# Calculated density of states near the Fermi level and mean nearest-neighbour distance for films that contain nickel

For 9 films that contain nickel, the density of states near the Fermi level and mean nearest-neighbour distance were calculated with r2SCAN using the unnamed plane-wave code. The results are collected in the following table.

```
crystal          crystal structure                     film  DOS within 0.2 eV of the Fermi level (states/eV per atom)  mean nearest-neighbour distance (Å)
Ni3Sn(100)                    Pmmn                    4.2 Å                                                        1.4                                 2.49
FeCo4Ni4(001)               I4/mmm                    5.2 Å                                                        1.0                                 2.44
Ni4PdPt2(11-20)                R3m                    5.3 Å                                                        0.7                                 2.46
Fe6Co5Ni(010)                 Cmmm                   11.9 Å                                                        0.5                                 2.41
NiPdSiGe(010)               Pmn2_1                   11.5 Å                                                        0.5                                 2.36
Al5Ni2Cu3(010)                  Cm                    6.0 Å                                                        0.5                                 2.42
NiGe(001)                     Pnma                    8.8 Å                                                        0.4                                 2.33
CoNi2RuSi4(010)                  –  12 Å, Ru at the surface                                                        0.3                                 2.26
NiSi2(110)                fluorite                   11.4 Å                                                        0.2                                 2.29
```

Ordering the crystals by density of states near the Fermi level shows that the mean nearest-neighbour distance mostly follows. Those with a higher density of states near the Fermi level usually have a larger mean nearest-neighbour distance. Against this tendency, FeCo4Ni4(001) has a higher density of states near the Fermi level than Ni4PdPt2(11-20) (1.0 states/eV per atom and 0.7 states/eV per atom) but a smaller mean nearest-neighbour distance (2.44 Å and 2.46 Å). The mean nearest-neighbour distance ranges from 2.26 Å for CoNi2RuSi4(010) to 2.49 Å for Ni3Sn(100).